Here we have 8 crystals that contain phosphorus. Their Young's modulus and volume per atom were computed with PET-OMat-S, using UPET.

```
crystal      structure  Young's modulus (GPa)  volume per atom (Å³)
TaNb2P3           Imm2                    277                 16.08
Al5GaSb3P3          Cm                     80                 25.35
In4SbAsP2           Pm                     64                 29.68
Al2Ga3As2P3        R3m                    110                 21.95
AlGa3Sb2P6          P1                     84                 22.24
Ga8As3P5            Pm                    108                 21.93
ScCo3Rh3P4          Pm                    152                 12.84
AlCo6P4          P-6m2                    209                 11.22
```

Looking at the Young's modulus, TaNb2P3 sits at the top with 277 GPa, while In4SbAsP2 is at the bottom with 64 GPa. As a rule, crystals with a higher Young's modulus here have a smaller volume per atom, though not every pair follows it.

The tendency does not hold for TaNb2P3 compared with ScCo3Rh3P4. Although the Young's modulus of TaNb2P3 is higher, at 277 GPa against 152 GPa, its volume per atom of 16.08 Å³ is larger than the 12.84 Å³ of ScCo3Rh3P4. A mean Young's modulus of 76 GPa holds for the 3 crystals that contain antimony, while the rest average 171 GPa.